Crystals of space group P3m1: longitudinal speed of sound and transverse speed of sound

Here are 11 crystals of space group P3m1 with their longitudinal speed of sound and transverse speed of sound. The values come from PET-OMAD-S calculations run in UPET 0.3.1.

| crystal | longitudinal speed of sound (km/s) | transverse speed of sound (km/s) |
|---|---|---|
| AlGa3In2N6 | 6.580 | 3.55 |
| MgCd2SeS2 | 4.203 | 1.93 |
| Pd4TeSe7 | 3.576 | 1.65 |
| MgBeCdS3 | 5.243 | 2.47 |
| SrGaSnH | 3.809 | 2.26 |
| GePb5C4 | 3.359 | 1.63 |
| HfTiRuN3 | 6.756 | 3.89 |
| CaMgCdSb2 | 3.832 | 2.17 |
| Zn4TeSe2S | 4.262 | 2.24 |
| RbGaSbH | 3.256 | 1.87 |
| MgSnAs2 | 3.891 | 1.94 |

At the top end for longitudinal speed of sound is HfTiRuN3 with 6.756 km/s. At the bottom is RbGaSbH with 3.256 km/s. Going up in transverse speed of sound, the longitudinal speed of sound mostly goes up as well: a higher transverse speed of sound tends to come with a higher longitudinal speed of sound. A case that breaks the pattern is SrGaSnH. Its transverse speed of sound is higher than that of MgCd2SeS2 (2.26 km/s vs. 1.93 km/s), and still its longitudinal speed of sound is lower, 3.809 km/s against 4.203 km/s for MgCd2SeS2.